For 12 crystals that contain iodine, band gaps were calculated with PW91 in GPAW 26.7.0 and are tabulated below. The underlying crystal structures were obtained by relaxation with PBEsol. The mean atomic mass is not a calculated result but follows from the formula.

```json
[
  {"crystal": "CsGeI2Br (Pmmm)", "mean atomic mass (u)": 107.8, "band gap (eV)": 1.41},
  {"crystal": "Li2CuI3 (P-3m1)", "mean atomic mass (u)": 76.4, "band gap (eV)": 1.53},
  {"crystal": "AuTe2I (Pmma)", "mean atomic mass (u)": 144.8, "band gap (eV)": 0.00},
  {"crystal": "HgTe2I (Pmma)", "mean atomic mass (u)": 145.7, "band gap (eV)": 0.00},
  {"crystal": "Ba4I2BrClF4 (I4mm)", "mean atomic mass (u)": 82.9, "band gap (eV)": 4.41},
  {"crystal": "NaMgHI2 (P2/m)", "mean atomic mass (u)": 60.4, "band gap (eV)": 2.37},
  {"crystal": "Cs2TeI6 (Fm-3m)", "mean atomic mass (u)": 128.3, "band gap (eV)": 1.19},
  {"crystal": "CsPbIBr2 (P4/mmm)", "mean atomic mass (u)": 125.4, "band gap (eV)": 1.28},
  {"crystal": "Cs2LiSbI6 (Fm-3m)", "mean atomic mass (u)": 115.6, "band gap (eV)": 1.70},
  {"crystal": "Cs2GeSnI4Br2 (Pmmm)", "mean atomic mass (u)": 112.5, "band gap (eV)": 1.00},
  {"crystal": "Li2HIO (Pnma)", "mean atomic mass (u)": 31.6, "band gap (eV)": 4.48},
  {"crystal": "Sc2BiIO4 (P4/mmm)", "mean atomic mass (u)": 61.2, "band gap (eV)": 1.91}
]
```

For Ba4I2BrClF4 and Li2HIO, the band gaps are close (4.41 eV, 4.48 eV), the mean atomic masses distinctly apart (82.9 u, 31.6 u). Where the band gap is larger, the mean atomic mass is usually lower. Ba4I2BrClF4 and Sc2BiIO4 run against this trend. The band gap of Ba4I2BrClF4 is larger (4.41 eV against 1.91 eV), but its mean atomic mass is higher (82.9 u against 61.2 u). Averaged over the 3 crystals that contain tellurium, the band gap is 0.40 eV. The remaining crystals average 2.23 eV.